Calculated maximum atomic spin moment and formation energy of crystals that contain titanium

Listed here are 15 crystals that contain titanium together with their maximum atomic spin moment and formation energy, each obtained from a PBE calculation in VASP.

```
crystal      structure  max. spin moment of an atom (μB)  formation energy (eV/atom)
YTiFe11C          Imm2                              2.56                      −0.096
TiMn6P4          P-6m2                              1.90                      −0.660
Ti3MnNi2Ge3       Amm2                              1.84                      −0.589
Ti2MnTc3          Cmcm                              1.79                      −0.208
TiCo2Ni           R-3m                              0.94                      −0.312
Ti3VO8            C2/m                              0.87                      −2.848
TiAl2GaSb4       P-4m2                              0.85                      −0.032
Ti2TaNbCo8        P3m1                              0.81                      −0.250
TiCo2         P6_3/mmc                              0.75                      −0.313
TiTaO4          I4_1md                              0.67                      −2.875
Ti8V2CuSn6       P-31m                              0.34                      −0.256
Ti9Co2P4        P4/mbm                              0.00                      −0.897
MgTi2Co2        P4/mbm                              0.00                      −0.250
Ti6Ni16Ge7       Fm-3m                              0.00                      −0.488
Ti3Ni3B          Fd-3m                              0.00                      −0.391
```

In this table, the maximum atomic spin moment and the formation energy show no clear relation to each other.

The calculations say nothing about whether all of these crystals can be made. A number of them are known only in theory.